The table below lists the mean nearest-neighbour distance and minimum direct gap of 15 single layers that contain sulfur, all calculated with PBE in Quantum ESPRESSO 7.5.

| crystal | mean nearest-neighbour distance (Å) | minimum direct gap (eV) |
|---|---|---|
| La2Se2S | 2.936 | 2.357 |
| Au2SO4 | 1.665 | 2.087 |
| BiSBr | 2.854 | 1.970 |
| Sc2Se2S | 2.635 | 1.902 |
| W3Se2S4 | 2.446 | 1.737 |
| PtSnSeS3 | 2.456 | 1.609 |
| TaReS4 | 2.411 | 1.510 |
| Sc2TeSeS | 2.660 | 1.342 |
| ZrPtSeS3 | 2.456 | 1.276 |
| In4Te2SeS | 2.735 | 0.997 |
| As4Se3S3 | 2.335 | 0.965 |
| Sc2GeS4 | 2.511 | 0.838 |
| Hf2TiSe3S3 | 2.523 | 0.758 |
| Zr2TiSe3S3 | 2.525 | 0.715 |
| HfTeS | 2.684 | 0.699 |

Of the crystals listed, La2Se2S has the largest mean nearest-neighbour distance (2.936 Å) and Au2SO4 the smallest (1.665 Å). We find no clear pattern linking the mean nearest-neighbour distance to the minimum direct gap in this set.